### Values of shear modulus, volume per atom and Debye temperature for crystals with the half-Heusler structure

This table covers 8 crystals with the half-Heusler structure. For each crystal it gives shear modulus, volume per atom and Debye temperature, as calculated with HSE06 in the unnamed plane-wave code.

\begin{tabular}{lrrr}
\hline
crystal & shear modulus (GPa) & volume per atom (Å³) & elastic Debye temperature (K) \\
\hline
TiNiGe & 94.95 & 14.67 & 506 \\
ZrNiGe & 90.83 & 16.62 & 453 \\
CoPtSi & 87.52 & 13.44 & 385 \\
PtRhSi & 85.76 & 14.62 & 360 \\
TiPtGe & 72.37 & 17.37 & 345 \\
InNiSn & 44.60 & 19.47 & 286 \\
InCuSn & 24.88 & 21.77 & 217 \\
InAuSn & 18.29 & 24.47 & 159 \\
\hline
\end{tabular}

The volume per atom and the Debye temperature tend to move in opposite directions in this table. Compare TiNiGe with CoPtSi. The volume per atom of TiNiGe is larger: 14.67 Å³ against 13.44 Å³. The Debye temperature of TiNiGe is higher: 506 K against 385 K. ZrNiGe and PtRhSi likewise run against the tendency. The volume per atom of ZrNiGe, 16.62 Å³, is larger than that of PtRhSi, 14.62 Å³. The Debye temperature of ZrNiGe, 453 K, is still higher than that of PtRhSi, 360 K. Averaged over the 3 crystals that contain indium, the volume per atom is 21.90 Å³. Averaged over the others, it is 15.34 Å³. For TiNiGe the volume per atom is 14.67 Å³, close to the 14.62 Å³ of PtRhSi. The Debye temperature of TiNiGe, 506 K, differs clearly from the 360 K of PtRhSi.